Crystals of space group P-3m1 that contain selenium: elastic constant C33 and lattice parameter a

Calculations with LDA, performed in SIESTA 5.4.2, provide the elastic constant C33 and lattice parameter a of the 10 crystals of space group P-3m1 that contain selenium tabulated below.

\begin{tabular}{lrr}
\hline
crystal & C33 (GPa) & a (Å) \\
\hline
Pb3Te2Se & 74 & 4.4601 \\
Ge3SeS2 & 119 & 3.8387 \\
Cd3SeS2 & 128 & 3.8340 \\
Sn3Te2Se & 77 & 4.3684 \\
Ga2Ge2Se5 & 58 & 3.8028 \\
ZrTiSe4 & 68 & 3.6031 \\
Ge2Bi2Se5 & 70 & 4.0564 \\
Pb3SeS2 & 88 & 4.2066 \\
In2SeS & 45 & 3.9255 \\
ReSeS & 74 & 3.1200 \\
\hline
\end{tabular}

Among the entries, Cd3SeS2 has the highest elastic constant C33, at 128 GPa, and In2SeS has the lowest elastic constant C33, at 45 GPa. The elastic constant C33 and the lattice parameter a do not appear to be related in any systematic way for these crystals.